# Table of maximum atomic spin moment and maximum gap near the Fermi level for point defects in crystals that contain lead

The table below lists the maximum atomic spin moment and maximum gap near the Fermi level of 6 point defects in crystals that contain lead, all calculated with HSE06@PBE in GPAW. The crystal structures were relaxed with r2SCAN beforehand.

| crystal | crystal structure | defect | max. spin moment of an atom (μB) | max. gap near the Fermi level (eV) |
|---|---|---|---|---|
| Pb2SO5 | C2/m | 25% In | 0.29 | 1.2 |
| CaMo2PbO8 | I-4 | 12.5% Cl | 0.72 | 1.9 |
| PbF2 | Pnma | F interstitial, cell of 25 atoms | 0.29 | 3.4 |
| PbO | – | 25% Al, sheet | 0.15 | 2.6 |
| PbSb2S3O3 | Cm | Sn-doped, cell of 27 atoms | 0.23 | 1.5 |
| PbCl2 | Pnma | 12.5% Sb | 0.32 | 2.2 |

There is no clear trend linking maximum atomic spin moment to maximum gap near the Fermi level among these crystals. The largest maximum gap near the Fermi level belongs to the F interstitial in PbF2 (3.4 eV), the smallest to Pb2SO5 with 25% In (1.2 eV).